**Electron affinity, minimum direct gap and ionisation energy across films with (001) faces**

The table lists electron affinity, minimum direct gap and ionisation energy for 12 films with (001) faces. All values were calculated with HSE06@PBE in GPAW. The structures were relaxed beforehand with PBE.

| crystal | crystal structure | film | electron affinity (eV) | minimum direct gap (eV) | ionisation energy (eV) |
|---|---|---|---|---|---|
| PbSe(001) | rock salt | 12.4 Å | 3.4 | 1.4 | 4.784 |
| SnO2(001) | rutile | 4.9 Å | 5.8 | 2.1 | 7.649 |
| GeSnO4(001) | P2_1/c | 5.0 Å | 6.4 | 2.4 | 8.703 |
| Ge(001) | P4_32_12 | 3.6 Å, H-capped | 2.7 | 3.5 | 6.212 |
| NaBiO2(001) | C2/c | 4.8 Å | 2.2 | 3.6 | 5.825 |
| MgC2(001) | I4/mmm | 14.1 Å | 4.2 | 3.7 | 7.630 |
| SnF2(001) | P4_12_12 | 6.3 Å | 2.4 | 4.2 | 6.259 |
| CsAgCl2(001) | Cmcm | 5.8 Å | 2.3 | 4.3 | 6.643 |
| Al2O3(001) | C2/m | 16.5 Å | 3.3 | 4.6 | 7.914 |
| KI(001) | rock salt | 10.8 Å | 1.6 | 4.8 | 6.388 |
| NaF(001) | rock salt | 9.4 Å | 1.0 | 7.7 | 8.619 |
| MgF2(001) | rutile | 6.2 Å | 1.8 | 8.4 | 10.187 |

At the top for electron affinity stands GeSnO4(001), with 6.4 eV. At the bottom stands NaF(001), with 1.0 eV. Sort the rows by electron affinity, and the minimum direct gap mostly falls. Al2O3(001) and NaBiO2(001) go against this. Al2O3(001) has the larger electron affinity (3.3 eV against 2.2 eV) but the larger minimum direct gap (4.6 eV against 3.6 eV). Split the table. The 3 crystals that contain tin average 4.9 eV in electron affinity, the remaining ones 2.5 eV.